Calculated formation energy and mean nearest-neighbour distance for crystals of space group R-3m that contain carbon

We calculated the formation energy and mean nearest-neighbour distance of 11 crystals of space group R-3m that contain carbon with MACE-MPA-0, using MACE 0.3.16. The table collects the results. The column with the mean atomic mass needs no calculation. The formula fixes it.

| crystal | formation energy (eV/atom) | mean nearest-neighbour distance (Å) | mean atomic mass (u) |
|---|---|---|---|
| TaMoC2 | -0.25 | 2.215 | 75.2 |
| Ti2C | -0.69 | 2.110 | 35.9 |
| MgCN2 | -0.70 | 1.487 | 16.1 |
| Zr3C2 | -0.76 | 2.289 | 59.5 |
| Nb2CN | -0.78 | 2.213 | 53.0 |
| Ti5Al2C3 | -0.79 | 2.255 | 32.9 |
| Hf2Ta3C5 | -0.85 | 2.253 | 96.0 |
| Nb5CN4 | -0.85 | 2.213 | 53.3 |
| HfTaC2 | -0.90 | 2.260 | 95.9 |
| Zr4C3N | -1.13 | 2.326 | 51.9 |
| Zr2CN | -1.37 | 2.322 | 52.1 |

The mean nearest-neighbour distance ranges from 1.487 Å for MgCN2 up to 2.326 Å for Zr4C3N. Crystals with a larger mean nearest-neighbour distance mostly have a lower formation energy. Nb5CN4 and Zr3C2 are one counterexample. The mean nearest-neighbour distance of Zr3C2 (2.289 Å) is larger than that of Nb5CN4 (2.213 Å), but the formation energy of Zr3C2 (-0.76 eV/atom) is higher than that of Nb5CN4 (-0.85 eV/atom). Same mean nearest-neighbour distance within a small margin, 2.289 Å for Zr3C2 and 2.322 Å for Zr2CN, but a clear gap in formation energy: -0.76 eV/atom and -1.37 eV/atom.